Using the unnamed code with PBE+D3(BJ), we computed the distance to the site's neighbours and change in volume per atom of 10 scandium-doped crystals, and the table reports the results.

| crystal | crystal structure | defect | mean distance to neighbours (Å) | change in volume (%) |
|---|---|---|---|---|
| TaNbW2S8 | Cm | Sc-doped, cell of 24 atoms | 2.52 | 2.7 |
| WMoTe2Se2 | P3m1 | Sc-doped, cell of 24 atoms | 2.72 | 2.0 |
| WMoSe2S2 | P-6m2 | Sc-doped, cell of 24 atoms | 2.50 | 2.0 |
| NbWS4 | P-6m2 | Sc-doped, cell of 24 atoms | 2.51 | 1.6 |
| NbWMo2S8 | P-6m2 | Sc-doped, cell of 48 atoms | 2.48 | 1.1 |
| W3MoS8 | P-6m2 | Sc-doped, cell of 48 atoms | 2.47 | 0.7 |
| WMo3S8 | Cm | Sc-doped, cell of 48 atoms | 2.49 | 0.6 |
| MoS2 | P6_3/mmc | Sc-doped, +0.75% biaxial strain in the (0001) plane, cell of 24 atoms | 2.47 | −0.7 |
| ZrHf2Se5S | P3m1 | Sc-doped, cell of 63 atoms | 2.68 | −0.7 |
| ZrHf3Se3S5 | Cm | Sc-doped, cell of 24 atoms | 2.60 | −1.1 |

Averaged over the 4 crystals that contain selenium, the distance to the site's neighbours is 2.62 Å. For the remaining crystals, the average is 2.49 Å. The distance to the site's neighbours does not follow the change in volume per atom in any evident way here.